Each row of the table is one of 9 crystals of space group Pnma, and the columns give the effective hole mass and bulk modulus. These values were obtained by calculation with PBEsol in VASP 6.6.1.

| crystal | hole mass (mₑ) | bulk modulus (GPa) |
|---|---|---|
| Li2S | 0.71 | 43.58 |
| LiMgAs | 0.30 | 46.91 |
| SrH2 | 2.42 | 40.84 |
| ZnSiO3 | 1.97 | 263.93 |
| LaLuSe3 | 0.36 | 60.22 |
| CaF2 | 2.15 | 79.83 |
| CaH2 | 1.70 | 50.19 |
| CsBaBr3 | 1.50 | 14.71 |
| BaH2 | 1.02 | 31.98 |

The effective hole mass and the bulk modulus do not follow each other in any clear way across these crystals. Of all the crystals listed, SrH2 has the largest effective hole mass and LiMgAs the smallest effective hole mass, with 2.42 mₑ and 0.30 mₑ.